For 13 crystals that contain tellurium, band gaps were calculated with r2SCAN+rVV10, using VASP 6.6.1. The table gives the results. Geometries were taken from HSE06+D3 relaxations done before these calculations. The formula alone gives the mean atomic mass. It is not an output of the calculations.

```
crystal      structure  mean atomic mass (u)  band gap (eV)
P2Te2S            R-3m                    70           0.41
Sc2Te2S           R-3m                    75           0.17
Ga7InTe3Se5       P3m1                    86           0.61
As2Te2S           R-3m                    87           0.75
Te2C              Pnma                    89           1.18
ScSiTe3          P-31m                    91           0.81
YSiTe3           P-31m                   100           1.14
Sb2TeSe2           R3m                   106           0.55
In2TeSe          P-3m1                   109           0.64
La2Te2S           R-3m                   113           1.35
Sb2Te3            R-3m                   125           0.23
BiSbTe2Se         P2/m                   133           0.27
Bi2Te2S           R-3m                   141           0.52
```

Sorting by mean atomic mass does not bring out any clear order in band gap. The band gap ranges from 0.17 eV for Sc2Te2S to 1.35 eV for La2Te2S.